Computed density, density of states near the Fermi level and volume per atom of selected crystals of two elements

Table contents: density, density of states near the Fermi level and volume per atom of 6 crystals of two elements, from PBEsol calculations performed with Quantum ESPRESSO. The mean atomic mass is not a calculated quantity. It follows directly from the chemical formula.

```
crystal    structure  density (g/cm³)  DOS within 0.2 eV of the Fermi level (states/eV per atom)  mean atomic mass (u)  volume per atom (Å³)
TiV          WC type            5.509                                                        1.7                  49.4                  14.9
Hg2F       CdI2 type           12.760                                                        0.2                 140.1                  18.2
CoSi       NiAs type            6.010                                                        0.5                  43.5                  12.0
FeSi     zinc blende            4.194                                                        1.5                  42.0                  16.6
HfSn           P2_13           11.251                                                        0.8                 148.6                  21.9
Li3Ni       P6_3/mmc            2.449                                                        0.3                  19.9                  13.5
```

The data show a general trend of mean atomic mass rising with volume per atom. FeSi deviates from this trend: its volume per atom (16.6 Å³) exceeds that of TiV (14.9 Å³), yet its mean atomic mass (42.0 u) is lower than that of TiV (49.4 u). Among the listed crystals, volume per atom is largest for HfSn (21.9 Å³) and smallest for CoSi (12.0 Å³).